For 7 crystals of space group P-6 that contain oxygen, I calculated the lattice parameters a with PBE in VASP, and the results are in the table below. The mean atomic mass in the table is not a calculated result. It follows directly from the formula.

| crystal | mean atomic mass (u) | a (Å) |
|---|---|---|
| HfWO2 | 98.58 | 4.935 |
| ZrWO2 | 76.77 | 4.950 |
| TiWO2 | 65.93 | 4.829 |
| ZrMoO2 | 54.79 | 4.992 |
| ZrCrO2 | 43.80 | 5.148 |
| ZrTi5O6 | 35.55 | 5.082 |
| BaSrH3NO6 | 28.16 | 6.895 |

The largest lattice parameter a belongs to BaSrH3NO6 (6.895 Å), while TiWO2 has the smallest (4.829 Å). There is a tendency for a larger lattice parameter a to come with a lower mean atomic mass. Compare HfWO2 with TiWO2. The lattice parameter a of HfWO2 is larger (4.935 Å against 4.829 Å), and still its mean atomic mass of 98.58 u is higher than that of TiWO2, which is 65.93 u. There is no steady trend in the lattice parameter a down the group in TiWO2 4.829 Å, ZrWO2 4.950 Å, HfWO2 4.935 Å.